Calculations with GPAW at the r2SCAN level furnish the density of states near the Fermi level, change in volume per atom and distance to the site's neighbours of the 7 point defects in crystals that contain indium collected in the following table.

\begin{tabular}{lrrrrr}
\hline
crystal & crystal structure & defect & DOS within 0.4 eV of the Fermi level (states/eV per atom) & change in volume (\%) & mean distance to neighbours (Å) \\
\hline
Hf2InC & P6\_3/mmc & 25\% B & 0.314 & 1.7 & 2.32 \\
Ga4In2Au3 & P-3m1 & 25\% Zn & 0.309 & -1.5 & 2.88 \\
InAu3 & Pmmn & 25\% Sn & 0.307 & 0.6 & 2.99 \\
GaIn2Te3 & P-3m1 & 25\% Sn & 0.376 & 1.5 & 3.14 \\
CaIn2 & P6\_3/mmc & 25\% Ag & 0.455 & -3.7 & 3.18 \\
In2Ag & I4/mcm & 25\% Cd & 0.366 & -1.5 & 3.35 \\
InTl & R-3m & 25\% Cd & 0.423 & -3.5 & 3.36 \\
\hline
\end{tabular}

At 1.7 %, the change in volume per atom of Hf2InC with 25% B is the largest in the table, whereas that of CaIn2 with 25% Ag, at -3.7 %, is the smallest. A larger change in volume per atom tends to go with a smaller distance to the site's neighbours in this table. Compare GaIn2Te3 with 25% Sn with Ga4In2Au3 with 25% Zn: the change in volume per atom is larger for GaIn2Te3 with 25% Sn (1.5 %, against -1.5 %), whereas the distance to the site's neighbours is larger (3.14 Å, against 2.88 Å).